# Computed gap between filled and empty levels, defect formation energy and outward shift of the neighbours across point defects in crystals that contain oxygen

We calculated the gap between filled and empty levels, defect formation energy and outward shift of the neighbours for 9 point defects in crystals that contain oxygen using PBE in the unnamed plane-wave code, and the results are gathered in the table.

| crystal | crystal structure | defect | gap between filled and empty levels (eV) | defect formation energy (eV) | mean outward shift of neighbours (Å) |
|---|---|---|---|---|---|
| Si2N2O | Cmc2_1 | O vacancy, cell of 39 atoms | 4.429 | 5.45 | -0.24 |
| LaYAl2O6 | Imm2 | Y-on-La antisite, cell of 60 atoms | 4.228 | -0.03 | -0.04 |
| CaGe2O5 | P-1 | O vacancy (site 2 of 5), cell of 31 atoms | 2.017 | 3.39 | -0.02 |
| LiCoO2 | R-3m | Co-on-Li antisite, +2% biaxial strain in the (0001) plane, cell of 28 atoms | 0.189 | 4.03 | -0.04 |
| Li2ZnSeO | P4/mmm | Se-on-Zn antisite, cell of 40 atoms | 0.021 | 2.65 | 0.03 |
| Mg2SiO4 | spinel | Si vacancy, cell of 55 atoms | 0.000 | 15.75 | 0.34 |
| MgZn4CdO6 | Cm | Zn vacancy (site 3 of 4), cell of 35 atoms | 0.000 | 5.39 | 0.26 |
| Mg2ZnHgO4 | Amm2 | Zn vacancy, cell of 31 atoms | 0.000 | 5.22 | 0.60 |
| TaNbAl2N4O2 | P1 | Al vacancy (site 1 of 2), cell of 29 atoms | 0.000 | 10.28 | 0.21 |

By and large, the outward shift of the neighbours and the gap between filled and empty levels move in opposite directions here: where the outward shift of the neighbours is larger, the gap between filled and empty levels is usually smaller. The trend does not hold for the O vacancy in CaGe2O5 compared with the Co-on-Li antisite in LiCoO2. Although the O vacancy in CaGe2O5 has the larger outward shift of the neighbours, -0.02 Å against -0.04 Å, its gap between filled and empty levels of 2.017 eV is larger than the 0.189 eV of the Co-on-Li antisite in LiCoO2.

All defects here carry no charge. Their energies refer to atoms exchanged with the pure elements.